**Calculated shear modulus and elastic constant C11 for crystals of two elements**

Calculated shear modulus and elastic constant C11 of 13 crystals of two elements (PW91, VASP). Mean atomic masses follow from the formulas, not from the calculations.

```
crystal    structure  shear modulus (GPa)  mean atomic mass (u)  C11 (GPa)
CuCl     zinc blende                 10.5                 49.50         58
GeSn     zinc blende                 28.8                 95.67         74
MgAu       CsCl type                 29.6                110.64        101
GeSe       rock salt                 44.4                 75.80        160
AlNi       CsCl type                 70.7                 42.84        205
TaNb       CsCl type                 46.2                136.93        257
FeNi3     Cu3Au type                 94.3                 57.98        275
FeRu       CsCl type                 92.1                 78.46        283
GaRu       CsCl type                 89.1                 85.40        295
FePt3     Cu3Au type                 76.4                160.27        297
Ni3Si     Cu3Au type                101.0                 51.04        309
VN         rock salt                162.0                 32.47        616
NbN        rock salt                123.4                 53.46        641
```

Crystals with a higher shear modulus mostly have a higher elastic constant C11. Compared with FePt3, FeNi3 has the higher shear modulus (94.3 GPa against 76.4 GPa), yet its elastic constant C11 of 275 GPa is lower than the 297 GPa of FePt3. The shear modulus is highest for VN (162.0 GPa) and lowest for CuCl (10.5 GPa). For the 3 crystals that have the rock-salt structure, the shear modulus averages 109.9 GPa. The remaining crystals average 63.9 GPa.